# Crystals that contain sulfur: net spin moment per atom and formation energy

For 13 crystals that contain sulfur, we calculated the net spin moment per atom and formation energy with PBE in GPAW 26.7.0, and the results are listed in the table. Do not confuse the mean atomic mass with the calculated values. It is taken from the formula.

```
crystal             mean atomic mass (u)  net moment per atom (μB)  formation energy (eV/atom)
MnPtS2 (C2/m)                       78.5                     0.000                     −0.3338
V2S5 (Cmmm)                         37.5                     0.121                     −0.4065
Cs4MnCoS4 (I222)                    77.4                     0.800                     −0.8629
TlFe3S3 (P6_3/m)                    66.9                     0.857                     −0.3698
MnCdS2 (C2/m)                       57.9                     0.000                     −0.4691
K2VCS (P-6m2)                       34.6                     0.316                      0.1829
Al3Fe3S4O4 (R3m)                    31.5                     0.744                     −1.1363
Fe3Co3S8 (R-3m)                     42.9                     0.242                     −0.4212
ScCr2CuS4 (P4/mmm)                  42.6                     0.000                     −0.6417
HfV2MoS8 (Cmmm)                     52.7                     0.185                     −0.8227
Fe3Se2S (P-6m2)                     59.6                     1.134                     −0.1026
CaCr2S4 (spinel)                    38.9                     0.857                     −1.0298
TaFeS4 (Cmmm)                       60.8                     0.000                     −0.5805
```

Sorting the table by net spin moment per atom does not put the mean atomic mass in any recognisable order.

It is worth remembering that these calculations do not settle whether the crystals can be made. Several of them may exist only on paper.